## Table of volume per atom, formation energy and density for crystals of space group Cm

For 11 crystals of space group Cm, the volume per atom, formation energy and density were calculated with PET-OMAD-S+D3(BJ) using UPET and are given below. The mean atomic mass follows from the composition and is therefore not a calculated result.

\begin{tabular}{lrrrr}
\hline
crystal & volume per atom (Å³) & formation energy (eV/atom) & density (g/cm³) & mean atomic mass (u) \\
\hline
Al3GaB2N6 & 8.82 & -1.15 & 4.02 & 21.36 \\
AlGaInP3 & 21.30 & -0.33 & 3.96 & 50.74 \\
Bi2Sb2Te2Se3S & 26.81 & -0.25 & 7.34 & 118.57 \\
Sb4SeS5 & 22.76 & -0.35 & 5.30 & 72.63 \\
YAl2In2N5 & 13.38 & -0.90 & 5.49 & 44.25 \\
Bi3SbTe6 & 31.08 & -0.19 & 8.09 & 151.43 \\
YSc3InN5 & 11.77 & -1.69 & 5.77 & 40.86 \\
Mo5Te3Se7 & 19.96 & -0.55 & 7.85 & 94.36 \\
YSc4InN6 & 11.63 & -1.77 & 5.56 & 38.97 \\
ScInBN3 & 11.12 & -0.73 & 5.29 & 35.43 \\
Al3Ga2InAs3P3 & 21.69 & -0.33 & 4.17 & 54.41 \\
\hline
\end{tabular}

- A higher formation energy is in general accompanied by a larger volume per atom.
- The tendency is not followed by Al3GaB2N6 and YSc4InN6. Although the formation energy of Al3GaB2N6 is higher (-1.15 eV/atom against -1.77 eV/atom), its volume per atom is smaller than that of YSc4InN6 (8.82 Å³ against 11.63 Å³).
- The highest formation energy in the table is found for Bi3SbTe6 (-0.19 eV/atom), the lowest for YSc4InN6 (-1.77 eV/atom).
- The 3 crystals that contain yttrium have a mean formation energy of -1.45 eV/atom, against -0.48 eV/atom for the remaining ones.